# Calculated bulk modulus, Young's modulus, effective electron mass and formation energy for crystals of space group Cm

Here are 7 crystals of space group Cm. For each I give the bulk modulus, Young's modulus, effective electron mass and formation energy as I calculated them at the PBEsol level with VASP.

```
crystal      bulk modulus (GPa)  Young's modulus (GPa)  electron mass (mₑ)  formation energy (eV/atom)
Al2In3SbP4                66.78                     86                0.09                     -0.2571
AlGa2SbP2                 72.13                    106                0.23                     -0.3105
Al6SbAs3P2                72.97                    100                0.32                     -0.4085
Ca2MgCd3Sb4               44.59                     59                0.16                     -0.5232
MgCd2Te2Se                42.83                     37                0.10                     -0.5952
MgZn2CdO4                124.40                     88                0.16                     -1.6519
Mg3ZnO4                  125.86                    117                0.31                     -2.4291
```

There is a loose tendency for crystals with a higher Young's modulus to have a higher bulk modulus too. One case that goes against this is AlGa2SbP2 and MgZn2CdO4: AlGa2SbP2 has the higher Young's modulus of the two (106 GPa against 88 GPa), yet its bulk modulus of 72.13 GPa is lower than the 124.40 GPa of MgZn2CdO4. Among the 3 crystals that contain cadmium, the mean Young's modulus is 61 GPa, compared with 102 GPa for the remaining ones.